For 10 crystals with the zinc-blende structure, the minimum direct gaps were calculated with WC. The calculations were done in PySCF 2.15.1. The table shows the results. A relaxation with PBE was done first. The calculations here use the resulting structures. The mean atomic mass follows from the formula alone. No calculation was needed for it.

```
crystal  minimum direct gap (eV)  mean atomic mass (u)
BN                           8.7                  12.4
GaP                          1.4                  50.3
AlP                          3.0                  29.0
InP                          0.3                  72.9
SiC                          4.7                  20.0
SiGe                         1.4                  50.4
AlN                          4.0                  20.5
SiSn                         0.6                  73.4
AlAs                         1.7                  51.0
BP                           3.4                  20.9
```

The mean atomic mass and the minimum direct gap seem to move in opposite directions. There may be exceptions to this. One exception can be seen when AlAs is compared with GaP. AlAs has the higher mean atomic mass, 51.0 u against 50.3 u. But its minimum direct gap is larger, 1.7 eV against 1.4 eV. In the series BP 3.4 eV, AlP 3.0 eV, GaP 1.4 eV, InP 0.3 eV, one element is replaced by the next one down its group. Each step decreases the minimum direct gap.